# Survey of maximum gap near the Fermi level and change in volume per atom across point defects in crystals that contain tellurium

For each of 17 point defects in crystals that contain tellurium, the maximum gap near the Fermi level and change in volume per atom given in the table were obtained from r2SCAN calculations carried out with the unnamed plane-wave code.

| crystal | crystal structure | defect | max. gap near the Fermi level (eV) | change in volume (%) |
|---|---|---|---|---|
| GaInCuAgTe4 | I-4 | 20% Hg | 0.505 | 0.726 |
| GaBiTeO6 | P312 | Ge-doped, cell of 54 atoms | 2.656 | 0.720 |
| Mg2Zn2Hg3Te7 | Cm | In-doped, cell of 28 atoms | 0.686 | 2.755 |
| Mg2InAgTe4 | I-42m | Sc-doped, cell of 40 atoms | 1.795 | 0.032 |
| Ag2HgSiTe2Se2 | C2 | Li-doped, cell of 32 atoms | 0.469 | -0.863 |
| MgTe | R3m | In-doped, cell of 42 atoms | 1.788 | 1.099 |
| TlAgTe | Pnma | As-doped, cell of 24 atoms | 0.727 | -1.886 |
| Ga2Ag2TeSe3 | Fmm2 | Mg-doped, cell of 32 atoms | 0.228 | 0.548 |
| MgZn4Te2Se3 | Cm | 6.67% As | 1.763 | -0.116 |
| BaYAgTe3 | Cmcm | Cs-doped, cell of 36 atoms | 1.137 | 1.093 |
| AlAgTe2 | I-42d | Ga-doped, cell of 32 atoms | 1.470 | -0.001 |
| Ge4Te3S | Cm | 4.17% Ga | 0.235 | -0.494 |
| Sn2PbTeSe2 | P2_1 | Bi-doped, cell of 24 atoms | 0.412 | 1.185 |
| Cd5Te2SeS2 | R3m | P-doped, cell of 30 atoms | 0.582 | -0.335 |
| ZnCdTe2 | P3m1 | Al-doped, cell of 36 atoms | 1.002 | 1.041 |
| Mg2AlAgTe4 | I-42m | S-doped, cell of 40 atoms | 2.268 | -1.908 |
| Pb7Te2S5 | C2/m | Cu-doped, cell of 28 atoms | 0.808 | -1.434 |

The change in volume per atom ranges from -1.908 % for S-doped Mg2AlAgTe4 to 2.755 % for In-doped Mg2Zn2Hg3Te7. Within this set, the maximum gap near the Fermi level offers no reliable guide to the change in volume per atom. The 3 crystals that contain zinc have a mean change in volume per atom of 1.227 %, compared with -0.108 % for the remaining ones.